# Computed values for sulfur interstitials in crystals that contain sulfur: maximum shift of a host atom and gap between filled and empty levels

For 9 sulfur interstitials in crystals that contain sulfur we have calculated the maximum shift of a host atom and gap between filled and empty levels with PBEsol, using VASP, and the results are collected in the following table.

```
crystal   crystal structure                                                                     defect  max. shift of a host atom (Å)  gap between filled and empty levels (eV)
MgS               rock salt                                           S interstitial, cell of 33 atoms                          0.965                                     2.420
Mg3CdS4                 R3m  S interstitial, −1.5% biaxial strain in the (111) plane, cell of 33 atoms                          1.035                                     2.170
ZnS             zinc blende                                           S interstitial, cell of 33 atoms                          1.046                                     1.676
Zn4Te3S               P-43m                                           S interstitial, cell of 33 atoms                          1.041                                     1.253
Sc2SO2             P6_3/mmc                                           S interstitial, cell of 31 atoms                          0.997                                     0.797
ZrTiS4               P2_1/m                                           S interstitial, cell of 25 atoms                          0.374                                     0.428
Pb5Se2S3               R-3m                                           S interstitial, cell of 31 atoms                          1.010                                     0.365
ZnHgSeS                P3m1                                           S interstitial, cell of 37 atoms                          1.106                                     0.156
PbS2                 I4/mcm                                           S interstitial, cell of 25 atoms                          0.881                                     0.000
```

One looks in vain here for a clear link between the maximum shift of a host atom and the gap between filled and empty levels. Of all the crystals in the table, the S interstitial in ZnHgSeS has the largest maximum shift of a host atom, 1.106 Å, and the S interstitial in ZrTiS4 the smallest, 0.374 Å.